Calculated with PET-MAD-S 1.6 in UPET, the bulk modulus, mean nearest-neighbour distance and Young's modulus of 10 crystals that contain strontium are collected in the table below.

| crystal | bulk modulus (GPa) | mean nearest-neighbour distance (Å) | Young's modulus (GPa) |
|---|---|---|---|
| SrTiZn6Ge3 (P-6) | 78.39 | 2.596 | 89.2 |
| SrMg2P2 (P-3m1) | 53.77 | 2.706 | 104.4 |
| SrCd4Ir (Pmma) | 51.21 | 2.810 | 50.6 |
| Sr3SbN (Pm-3m) | 50.80 | 2.803 | 91.5 |
| SrBi3 (Cu3Au type) | 45.60 | 3.569 | 26.4 |
| BaSrCdAs2 (P3m1) | 40.88 | 3.012 | 52.3 |
| Sr2HgPt (R3m) | 33.93 | 3.004 | 31.0 |
| SrCaBi (Imm2) | 28.59 | 3.354 | 53.1 |
| NaSr2AsI2 (P-6m2) | 25.60 | 3.186 | 25.3 |
| CsRbSr2Cl6 (Amm2) | 19.49 | 2.987 | 22.9 |

Mean nearest-neighbour distance ranges from 2.596 Å for SrTiZn6Ge3 to 3.569 Å for SrBi3. The table shows a tendency for a larger mean nearest-neighbour distance to go along with a lower bulk modulus. One exception is SrBi3: its mean nearest-neighbour distance is larger than that of CsRbSr2Cl6 (3.569 Å against 2.987 Å), yet its bulk modulus is higher (45.60 GPa against 19.49 GPa).